**Computed mean nearest-neighbour distance, density, bulk modulus and shear modulus of selected elemental crystals**

The table lists the mean nearest-neighbour distance, density, bulk modulus and shear modulus of 7 elemental crystals, calculated with vdW-DF-cx in VASP 6.6.1.

| crystal | mean nearest-neighbour distance (Å) | density (g/cm³) | bulk modulus (GPa) | shear modulus (GPa) |
|---|---|---|---|---|
| Ir (fcc) | 2.719 | 22.5 | 382 | 238 |
| Rh (fcc) | 2.676 | 12.6 | 293 | 171 |
| Ta (bcc) | 2.847 | 16.9 | 210 | 72 |
| Pd (fcc) | 2.745 | 12.1 | 201 | 52 |
| Al (fcc) | 2.849 | 2.7 | 80 | 34 |
| Sn (diamond) | 2.840 | 5.6 | 41 | 21 |
| Se (P3_121) | 2.462 | 5.4 | 32 | 20 |

The ranking by bulk modulus coincides with the ranking by shear modulus for every crystal in the table. Ir has the highest bulk modulus in the table (382 GPa), and Se the lowest bulk modulus (32 GPa).